Using VASP with r2SCAN, maximum gap near the Fermi level, distance to the site's neighbours and change in volume per atom were calculated for 7 cadmium-doped crystals. The table gives the results.

<table>
<tr><th>crystal</th><th>crystal structure</th><th>defect</th><th>max. gap near the Fermi level (eV)</th><th>mean distance to neighbours (Å)</th><th>change in volume (%)</th></tr>
<tr><td>CaTaAlO5</td><td>C2/c</td><td>Cd-doped, cell of 32 atoms</td><td>3.689</td><td>2.1052</td><td>3.859</td></tr>
<tr><td>Al2InN3</td><td>P3m1</td><td>Cd-doped, cell of 48 atoms</td><td>1.327</td><td>2.1749</td><td>-0.082</td></tr>
<tr><td>Sc4AlN5</td><td>I4/m</td><td>Cd-doped, cell of 30 atoms</td><td>1.091</td><td>2.3462</td><td>1.028</td></tr>
<tr><td>Al2BP3</td><td>P3m1</td><td>Cd-doped, cell of 24 atoms</td><td>0.841</td><td>2.4705</td><td>1.183</td></tr>
<tr><td>Al2Ga3InP6</td><td>Pmm2</td><td>Cd-doped, cell of 24 atoms</td><td>1.509</td><td>2.5303</td><td>1.682</td></tr>
<tr><td>AlGaAsP</td><td>R3m</td><td>Cd-doped, cell of 28 atoms</td><td>1.445</td><td>2.5682</td><td>1.397</td></tr>
<tr><td>Al4Sb3As</td><td>Amm2</td><td>Cd-doped, cell of 32 atoms</td><td>0.497</td><td>2.7511</td><td>0.749</td></tr>
</table>

Between Cd-doped Al4Sb3As (0.497 eV) and Cd-doped CaTaAlO5 (3.689 eV) lies the whole spread of maximum gap near the Fermi level in this table. In general, change in volume per atom and maximum gap near the Fermi level go up together here, with a few departures. Compare Cd-doped Al2BP3 with Cd-doped Al2InN3. The change in volume per atom of Cd-doped Al2BP3 is 1.183 %, that of Cd-doped Al2InN3 -0.082 %, and yet the maximum gap near the Fermi level of Cd-doped Al2BP3 (0.841 eV) is smaller than that of Cd-doped Al2InN3 (1.327 eV).